For 10 crystals that contain lanthanum, we calculated the formation energies with PBEsol as implemented in GPAW. The calculations do not provide the mean atomic mass. It is obtained from the formula of each crystal.

\begin{tabular}{lrrr}
\hline
crystal & structure & mean atomic mass (u) & formation energy (eV/atom) \\
\hline
LaZn2Fe & P4/mmm & 81.38 & 0.05 \\
LiLa2Ag3 & R-3m & 101.39 & -0.15 \\
LaAg2 & P6/mmm & 118.22 & -0.27 \\
BaLaAl2Si2 & P6/mmm & 64.40 & -0.40 \\
LaZn2Pt3 & Cmmm & 142.48 & -0.77 \\
La2MnNiO6 & Fm-3m & 48.74 & -2.48 \\
Ba2LaNbO6 & P4/mmm & 60.25 & -2.84 \\
LaNbO4 & I4\_1/a & 49.30 & -3.22 \\
KLaZr2O6 & Pmm2 & 45.64 & -3.28 \\
LaY3O6 & R32 & 50.16 & -3.57 \\
\hline
\end{tabular}

The highest formation energy in the table belongs to LaZn2Fe, at 0.05 eV/atom, and the lowest formation energy to LaY3O6, at -3.57 eV/atom. In most cases, the crystals with the higher formation energy also have the higher mean atomic mass.

LaZn2Fe and LaZn2Pt3 run against this tendency. LaZn2Fe has the higher formation energy of the two (0.05 eV/atom against -0.77 eV/atom), yet its mean atomic mass is lower (81.38 u against 142.48 u). The 5 crystals that contain oxygen have a mean formation energy of -3.08 eV/atom, compared with -0.31 eV/atom for the others.

Calculations such as these cannot show whether every crystal in the set can be made. Some are known only on paper.